The table lists the maximum atomic spin moment, mean nearest-neighbour distance and work function of 12 films with (001) faces, calculated with PBEsol in the unnamed code.

```
crystal          crystal structure                     film  max. spin moment of an atom (μB)  mean nearest-neighbour distance (Å)  work function (eV)
CuWO4(001)                    P2/c                    7.5 Å                             0.557                               1.8152               7.433
Na2LiNi3O6(001)                P-1                   12.4 Å                             0.727                               1.9518               3.494
Co3B(001)                     Pnma                    8.7 Å                             1.552                               1.9705               5.046
MnSi(001)                    P2_13                    4.5 Å                             2.576                               2.3333               4.461
FeGe(001)                    P2_13                   11.5 Å                             1.891                               2.3548               4.476
CoRu(001)                     Cmcm                    7.8 Å                             1.331                               2.3875               5.154
Co6Ru(001)                    C2/m                    5.5 Å                             1.775                               2.3878               4.253
Co3Ni(001)                       –  14 Å, Ni at the surface                             1.694                               2.4161               4.920
AlCo(001)                     C2/m                   15.5 Å                             0.504                               2.4449               4.448
CoCu3(001)                       –  14 Å, Co at the surface                             1.851                               2.5017               4.979
NiPt3(001)                    C2/c                    6.6 Å                             1.010                               2.6301               5.684
ZrTiAg(001)                      –  12 Å, Ti at the surface                             1.213                               2.8520               3.993
```

The maximum atomic spin moment ranges from 0.504 μB for AlCo(001) to 2.576 μB for MnSi(001). No clear relation between the work function and the maximum atomic spin moment can be seen in this table. The work function of MnSi(001) is 4.461 eV and that of AlCo(001) is 4.448 eV, almost equal. Their maximum atomic spin moments differ clearly, 2.576 μB against 0.504 μB.